Each row of the table is one of 13 crystals of space group P-3m1. The columns give the transverse speed of sound and elastic constant C44 from SevenNet-0 calculations. SevenNet was used for all of them.

| crystal | transverse speed of sound (km/s) | C44 (GPa) |
|---|---|---|
| NiPdSn2 | 1.4 | 33.6 |
| GaInCu2O4 | 2.3 | 13.7 |
| NiRu2 | 1.8 | 16.9 |
| ScInCu2O4 | 2.5 | 14.2 |
| Mg3Bi2 | 1.3 | 13.8 |
| Hf6C5N | 3.3 | 160.4 |
| CuIr | 1.9 | 43.2 |
| Cu5Au3Sb8 | 1.1 | 11.5 |
| Mg3As2 | 2.2 | 19.1 |
| Nb2GeO6 | 3.7 | 95.9 |
| CoNiP2 | 2.5 | 45.6 |
| CoRh | 2.5 | 49.4 |
| La2YScO6 | 1.9 | 17.5 |

Crystals with a higher transverse speed of sound mostly have a higher elastic constant C44 as well. This is a tendency, not a strict rule. GaInCu2O4 and NiPdSn2 do not fit the tendency. GaInCu2O4 has a higher transverse speed of sound (2.3 km/s, against 1.4 km/s for NiPdSn2). Its elastic constant C44 is lower all the same (13.7 GPa, against 33.6 GPa).

Likewise, compare ScInCu2O4 with CuIr. The transverse speed of sound of ScInCu2O4 is 2.5 km/s, and that of CuIr is 1.9 km/s. The higher transverse speed of sound belongs to ScInCu2O4. The elastic constant C44 of ScInCu2O4 is nevertheless lower, with 14.2 GPa against 43.2 GPa. The highest elastic constant C44 in the table is that of Hf6C5N. The lowest is that of Cu5Au3Sb8.